The table lists the effective hole mass, formation energy and minimum direct gap of 15 crystals that contain cadmium, calculated with PBE in VASP 6.6.1. The mean atomic mass given for each crystal follows from its formula alone.

```
crystal            hole mass (mₑ)  formation energy (eV/atom)  minimum direct gap (eV)  mean atomic mass (u)
Zn2Ga2CdO6 (R3m)            0.928                      −1.473                     0.37                    44
Cd4Te3Se (Cm)               0.145                      −0.486                     0.39                   114
CdP2 (P2_1/c)               0.328                      −0.137                     0.50                    58
Zn2CdSeS2 (P3m1)            0.344                      −0.677                     0.54                    64
Cd3Se2S (Cmc2_1)            0.222                      −0.621                     0.62                    88
SrCdAg4O4 (C2)              1.494                      −0.792                     0.65                    70
MgZn3Cd2O6 (R3)             0.435                      −1.472                     0.67                    45
Cd2Pb3Se2S3 (R3m)           0.346                      −0.511                     0.69                   110
MgZnCd2Te4 (I-4)            0.222                      −0.558                     1.10                   103
Cd3PbSe2S2 (Pm)             0.893                      −0.551                     1.32                    96
Zn3CdS4 (P3m1)              0.486                      −0.738                     1.50                    55
HfCd2SnO6 (R3)              1.520                      −1.936                     1.78                    62
Zn6BeCdS8 (P-42m)           0.413                      −0.797                     2.08                    48
LaYCdO4 (I4mm)              1.183                      −2.380                     2.11                    58
Mg8ZnCdO10 (R-3m)           1.511                      −2.392                     2.24                    27
```

The effective hole mass and the formation energy tend to move in opposite directions across the table. Cd2Pb3Se2S3 does not follow this pattern: its formation energy is higher than that of Cd3Se2S (−0.511 eV/atom against −0.621 eV/atom), yet its effective hole mass is larger (0.346 mₑ against 0.222 mₑ).

Another exception is Cd3PbSe2S2, whose formation energy of −0.551 eV/atom is higher than the −0.677 eV/atom of Zn2CdSeS2, while its effective hole mass of 0.893 mₑ is nonetheless larger than that of Zn2CdSeS2, which is 0.344 mₑ. Averaged over the 6 crystals that contain oxygen, the effective hole mass is 1.179 mₑ, compared with 0.378 mₑ for the others.

Some of the crystals here exist only on paper, and calculations of this sort cannot show which of them can be made.